For 11 point defects in crystals that contain selenium, the table gives the change in volume per atom and substitution energy as calculated with MACE-MPA-0+D3(BJ) in MACE 0.3.16.

\begin{tabular}{lrrrr}
\hline
crystal & crystal structure & defect & change in volume (\%) & substitution energy (eV) \\
\hline
Zn2TeSe & P-4m2 & Sb-doped, cell of 32 atoms & 1.11 & 1.754 \\
Mo2SeS3 & P-3m1 & Sb-doped, cell of 36 atoms & 0.53 & 1.471 \\
Cu2ZnSnSe4 & I-4 & Sb-doped, cell of 32 atoms & 0.83 & 1.057 \\
WSeS & P-3m1 & I-doped, cell of 24 atoms & 2.80 & 1.027 \\
GaSe & P6\_3/mmc & Ge-doped, −0.8\% biaxial strain in the (0001) plane, cell of 32 atoms & -0.10 & 0.942 \\
Cd5SeS4 & Cm & In-doped, cell of 30 atoms & -0.20 & 0.225 \\
Hf2SnSe3S3 & P3m1 & In-doped, cell of 36 atoms & -2.18 & 0.106 \\
InCuSe2 & I-42d & Cd-doped, cell of 32 atoms & -0.11 & 0.071 \\
Mo2TeSe2S & P3m1 & P-doped, cell of 24 atoms & -2.35 & 0.036 \\
WMo3Te2Se6 & P3m1 & Br-doped, cell of 36 atoms & -0.14 & -0.155 \\
Ga4TeSe3 & P3m1 & S-doped, cell of 32 atoms & -0.59 & -0.159 \\
\hline
\end{tabular}

Crystals with a higher substitution energy mostly have a larger change in volume per atom as well. In-doped Hf2SnSe3S3 goes against this: its substitution energy is higher than that of Br-doped WMo3Te2Se6 (0.106 eV against -0.155 eV), yet its change in volume per atom is smaller (-2.18 % against -0.14 %). A further exception: with 1.471 eV against 1.027 eV, Sb-doped Mo2SeS3 has a higher substitution energy than I-doped WSeS, yet a smaller change in volume per atom (0.53 % against 2.80 %). The change in volume per atom ranges from -2.35 % for P-doped Mo2TeSe2S to 2.80 % for I-doped WSeS.